The table lists minimum direct gap and formation energy for 10 crystals of three elements, calculated with PBEsol in GPAW. The mean atomic mass is not a calculated result. It follows from the formula.

```
crystal,structure,minimum direct gap (eV),mean atomic mass (u),formation energy (eV/atom)
HfSn5N8,F-43m,0.797,63.1,-0.199
LiAgS2,Pnnm,0.808,44.7,-0.432
BeHgS2,P6_3mc,0.783,68.4,-0.520
PtSnS,P2_13,0.954,115.3,-0.648
Mg4ZrN4,P-43m,2.835,27.2,-0.789
GeSnO4,I-4,2.994,42.6,-1.493
VPO5,C2/c,1.279,23.1,-2.176
BPO4,P1,5.649,17.6,-2.219
Ba4ZrO6,R-3c,3.126,67.0,-2.892
ScTaO4,C2/c,3.771,48.3,-3.203
```

As a rule, the entries with higher formation energies show smaller minimum direct gaps. Counterexample: HfSn5N8, formation energy -0.199 eV/atom, minimum direct gap 0.797 eV, against BeHgS2, formation energy -0.520 eV/atom, minimum direct gap 0.783 eV. The formation energy is higher for HfSn5N8, the minimum direct gap larger.

The 5 crystals that contain oxygen have a mean minimum direct gap of 3.364 eV, the others one of 1.235 eV. VPO5 and BPO4 have nearly the same formation energy, -2.176 eV/atom and -2.219 eV/atom, but clearly different minimum direct gaps, 1.279 eV and 5.649 eV.